## The density and maximum zone-centre phonon frequency without LO shift of crystals of space group Imma

Using UPET with PET-OMat-S, the density and maximum zone-centre phonon frequency without LO shift were calculated for 9 crystals of space group Imma, and the table below gives the values.

```
crystal,density (g/cm³),"max. phonon at Γ, no LO shift (cm⁻¹)"
TaNbV,10.550,367.44
TiVW,9.713,365.91
CeCrRu,9.421,234.40
YZnPb,8.182,184.52
YZnSn,6.648,204.37
MgGaInO4,5.371,608.97
Si5Sn2,3.774,496.46
MgAl2O4,3.528,738.02
ZnGeH6,2.332,1592.21
```

In most cases, a crystal with a higher density has a lower maximum zone-centre phonon frequency without LO shift. TaNbV and YZnPb run against this tendency: the density of TaNbV is higher (10.550 g/cm³ against 8.182 g/cm³), yet its maximum zone-centre phonon frequency without LO shift is higher (367.44 cm⁻¹ against 184.52 cm⁻¹). The density spans from 2.332 g/cm³ for ZnGeH6 up to 10.550 g/cm³ for TaNbV.